For 9 crystals of three elements, the minimum direct gap and median optical transition energy were computed with HSE06 using VASP 6.6.1, and the results are collected in the following table.

```
crystal         structure  minimum direct gap (eV)  median optical transition energy (eV)
Mg5HgO6             P-6m2                    1.104                                   10.0
CsCdF3   cubic perovskite                    6.513                                   15.0
KNbO3                 R3m                    4.887                                    9.0
SrTiO3   cubic perovskite                    3.705                                    8.6
ZnSiN2             Pna2_1                    5.190                                   10.7
AlCuS2           P6_3/mmc                    2.793                                    7.4
Li3TaO4             I-43m                    6.077                                   11.2
Ca2GeO4            I4/mmm                    5.633                                   11.7
TiGeO3   cubic perovskite                    3.175                                    6.3
```

In general, the median optical transition energy is higher where the minimum direct gap is larger. Compare SrTiO3 and Mg5HgO6: the minimum direct gap is larger for SrTiO3 (3.705 eV against 1.104 eV), whereas the median optical transition energy of SrTiO3 is lower (8.6 eV against 10.0 eV). This does not follow the tendency. The lowest median optical transition energy was calculated for TiGeO3, 6.3 eV, whereas CsCdF3 reaches the highest median optical transition energy in the set, 15.0 eV.